Calculations with SevenNet-0 in SevenNet 0.13.0 gave the elastic constants C13 listed here. The table holds 17 crystals of three elements. Note on the mass column: it is taken from the formula, not from the calculations.

```
crystal    structure  C13 (GPa)  mean atomic mass (u)
TaSi4C5          R3m     119.54                  35.3
Ni4RuSi10       R-3m     135.30                  41.1
ZrCo2Si6      I4/mmm     143.22                  42.0
InAlN2          P3m1      98.03                  42.5
Al2NiCu         P3m1     104.08                  44.1
Y2CuS4        I4/mmm      62.07                  52.8
ZrMoN2         P-6m2     169.86                  53.8
Zr4HfS10        I4/m      91.17                  57.6
Nb4CN2        I4/mmm     155.83                  58.8
Al3Ga2As5        R3m      38.68                  59.5
TaNb5N6        P-6m2     261.11                  60.8
Ta3RuO8          R-3     164.52                  64.3
Co2NiAg         P4mm     130.26                  71.1
K2IBr         P4/mmm       6.02                  71.2
BaZrTe3     P6_3/mmc      27.47                 122.3
TaCo2Ir       P4/mmm     178.77                 122.8
Pb2TeO          R-3m      44.04                 139.5
```

There is no clear link between mean atomic mass and elastic constant C13 in these data. Co2NiAg and K2IBr have nearly the same mean atomic mass: 71.1 u and 71.2 u. Their elastic constant C13 differs clearly: 130.26 GPa against 6.02 GPa.